### Computed defect formation energy and maximum shift of a host atom for a set of indium interstitials

Calculated values of defect formation energy and maximum shift of a host atom are given for 6 indium interstitials. All calculations were carried out in UPET at the PET-MAD-S 1.6 level.

```
crystal      crystal structure                             defect  defect formation energy (eV)  max. shift of a host atom (Å)
InTe                 rock salt  In interstitial, cell of 33 atoms                         1.463                           0.42
InAlSb2                   P3m1  In interstitial, cell of 37 atoms                         0.998                           0.14
In2AsP                   P-4m2  In interstitial, cell of 33 atoms                         2.561                           0.23
AlIn7N8                     Cm  In interstitial, cell of 33 atoms                         6.186                           0.85
Ga2InAs3                  P3m1  In interstitial, cell of 25 atoms                         2.616                           2.38
Al5In2Sb6As                 Cm  In interstitial, cell of 29 atoms                         1.731                           0.29
```

A broad positive relation between defect formation energy and maximum shift of a host atom is observed: a higher defect formation energy mostly goes with a larger maximum shift of a host atom. This does not hold for the In interstitial in In2AsP compared with the In interstitial in InTe. With a higher defect formation energy, 2.561 eV versus 1.463 eV, the In interstitial in In2AsP nonetheless has a smaller maximum shift of a host atom, 0.23 Å versus 0.42 Å. The maximum shifts of a host atom range from 0.14 Å for the In interstitial in InAlSb2 to 2.38 Å for the In interstitial in Ga2InAs3.